Films with (11-20) faces: mean nearest-neighbour distance and work function

To get a feel for how such data can be read, we start from a table of 18 films with (11-20) faces. Their mean nearest-neighbour distance and work function were calculated with r2SCAN in VASP.

```
crystal,crystal structure,film,mean nearest-neighbour distance (Å),work function (eV)
Ba2N(11-20),R-3m,7.9 Å,2.511,1.85
BaSi2(11-20),CdI2 type,10.1 Å,2.735,2.98
Zr(11-20),hcp,9.6 Å,3.060,3.08
HfMoN2(11-20),P-6m2,3.6 Å,2.030,3.09
Zr2CS(11-20),P6_3/mmc,5.1 Å,2.330,3.30
ZrVC2(11-20),R-3m,9.3 Å,2.045,3.32
Ta2C(11-20),CdI2 type,4.6 Å,2.101,3.63
NbS(11-20),WC type,6.5 Å,2.460,3.97
Cu2Ag(11-20),P-3m1,6.7 Å,2.495,4.19
HfB2(11-20),P6/mmm,4.7 Å,1.997,4.26
NiRu(11-20),R-3m,5.2 Å,2.453,4.57
NiCuSb2(11-20),P-3m1,8.1 Å,2.512,4.60
IrRu(11-20),R-3m,4.0 Å,2.520,4.61
ScCu2IN2(11-20),P-6m2,4.8 Å,2.055,4.79
NaCu4S4(11-20),P-3m1,5.6 Å,2.231,4.80
Al3NiPt(11-20),P3m1,4.1 Å,2.464,4.80
PdTeSe(11-20),P3m1,5.9 Å,2.534,5.13
MoB2(11-20),P6/mmm,6.0 Å,1.931,5.32
```

If we sort the table by work function, MoB2(11-20) comes out on top with 5.32 eV, and Ba2N(11-20) sits at the bottom with 1.85 eV. The mean nearest-neighbour distance and the work function do not seem to follow each other in any clear way for the crystals listed. If we separate the crystals that contain zirconium from the others, we find a mean work function of 3.23 eV for these 3 and 4.17 eV for the remaining ones.